Calculated with PBE in the unnamed plane-wave code: volume per atom and Debye temperature for 12 crystals of space group P3m1 that contain arsenic.

\begin{tabular}{lrr}
\hline
crystal & volume per atom (Å³) & elastic Debye temperature (K) \\
\hline
Ga3AsP2 & 21.772 & 387.9 \\
Al3AsP2 & 21.721 & 474.6 \\
Al3GaIn2As6 & 25.451 & 304.3 \\
GaIn2As2P & 26.600 & 271.0 \\
Al2SbAs & 26.723 & 318.8 \\
Al2AsP & 22.142 & 440.8 \\
In3Sb2As & 34.189 & 196.6 \\
AlGaBAs3 & 20.334 & 396.0 \\
In3AsP2 & 27.477 & 264.9 \\
AlGa2AsP2 & 21.768 & 409.6 \\
GaIn2Sb2As & 32.055 & 217.5 \\
Ga3As2P & 22.724 & 354.8 \\
\hline
\end{tabular}

Debye temperature tends to be lower where volume per atom is larger. Al2AsP and AlGaBAs3 go against this: Al2AsP has the larger volume per atom (22.142 Å³ against 20.334 Å³) but the higher Debye temperature (440.8 K against 396.0 K).